## Table: heat capacity at 300 K, lattice parameter c and elastic constant C11, crystals of the NiAs type

Below are 11 crystals of the NiAs type with their heat capacity at 300 K, lattice parameter c and elastic constant C11. All values were calculated in UPET 0.3.1 at the PET-OMAD-S level.

| crystal | isobaric heat capacity at 300 K (J/(K·mol of atoms)) | c (Å) | C11 (GPa) |
|---|---|---|---|
| TiS | 22.02 | 6.4067 | 221.1 |
| AlRu | 22.90 | 7.8272 | 232.3 |
| VAs | 22.95 | 6.5151 | 203.0 |
| CoSb | 23.82 | 5.1169 | 207.5 |
| BaO | 23.93 | 6.5653 | 108.8 |
| CoBi | 24.50 | 5.2630 | 171.9 |
| NiSb | 24.57 | 5.0807 | 174.6 |
| PtBi | 24.99 | 5.4939 | 144.1 |
| PdTe | 24.99 | 5.6025 | 140.0 |
| CdSe | 25.34 | 6.5578 | 89.1 |
| PtPb | 25.81 | 5.4799 | 110.7 |

Most crystals with a higher heat capacity at 300 K have a lower elastic constant C11, but the trend is not strict. PtBi goes against this: its heat capacity at 300 K is higher than that of BaO (24.99 J/(K·mol of atoms) against 23.93 J/(K·mol of atoms)), yet its elastic constant C11 of 144.1 GPa is higher than the 108.8 GPa of BaO. The highest elastic constant C11 in the table is that of AlRu (232.3 GPa), the lowest that of CdSe (89.1 GPa).